Calculations with vdW-DF2 in SIESTA gave the electron affinity and band gap of 12 films with (11-20) faces, which are listed in the table. The crystal structures had been relaxed with PBEsol before these calculations.

| crystal | crystal structure | film | electron affinity (eV) | band gap (eV) |
|---|---|---|---|---|
| CsKBr2(11-20) | P-3m1 | 9.4 Å | 1.701 | 4.00 |
| Sc3C2F(11-20) | P-3m1 | 9.9 Å | 2.501 | 0.54 |
| AlIn4Sb5(11-20) | R3m | 9.1 Å | 3.867 | 0.79 |
| CsNiCl3(11-20) | P6_3/mmc | 7.1 Å | 4.237 | 1.22 |
| GaInSbAs(11-20) | R3m | 10.8 Å | 4.248 | 0.51 |
| Al3SbAs2(11-20) | P3m1 | 10.3 Å | 4.308 | 0.81 |
| AlGaInN3(11-20) | P3m1 | 6.5 Å | 4.520 | 1.16 |
| Mn2SeS(11-20) | P3m1 | 4.0 Å | 4.773 | 0.19 |
| Al2Ga2InP5(11-20) | R3m | 5.9 Å | 4.894 | 0.70 |
| GaInN2(11-20) | P3m1 | 10.1 Å | 4.899 | 0.76 |
| InGaZnO4(11-20) | R3m | 8.3 Å | 4.921 | 1.49 |
| ZnCd2HgO4(11-20) | P3m1 | 6.9 Å | 5.115 | 0.81 |

The table showed no evident trend linking the band gap to the electron affinity. Of the crystals in the table, 5 contain gallium. Their mean electron affinity was 4.696 eV, against 3.786 eV for the others.